# Crystals of two elements: minimum direct gaps

The table below lists the minimum direct gaps of 14 crystals of two elements, calculated with G0W0@PBE in VASP 6.6.1. The crystal structures had been relaxed with PBEsol before these calculations were carried out. Unlike the other columns, the mean atomic mass was not calculated. It is fixed by the formula of each crystal.

\begin{tabular}{lrrr}
\hline
crystal & structure & mean atomic mass (u) & minimum direct gap (eV) \\
\hline
BeF2 & rutile & 16 & 13.24 \\
KI & rock salt & 83 & 6.27 \\
RbI & CsCl type & 106 & 5.84 \\
LiO & P6\_3/mmc & 11 & 5.33 \\
ZrO2 & P4\_2/mnm & 41 & 5.20 \\
Li2O & Pn-3m & 10 & 5.10 \\
BP & zinc blende & 21 & 4.34 \\
TlCl & rock salt & 120 & 3.46 \\
TeO3 & R-3c & 44 & 2.83 \\
TlI & rock salt & 166 & 2.82 \\
CsAu & CsCl type & 165 & 2.39 \\
Mg2Ge & antifluorite & 40 & 1.78 \\
Si3Ge & Imm2 & 39 & 1.09 \\
Si11Sn & P-4m2 & 36 & 0.80 \\
\hline
\end{tabular}

The minimum direct gap and the mean atomic mass do not appear to be related in any clear way for these crystals. The largest minimum direct gap here is that of BeF2, 13.24 eV, and the smallest is found for Si11Sn, 0.80 eV.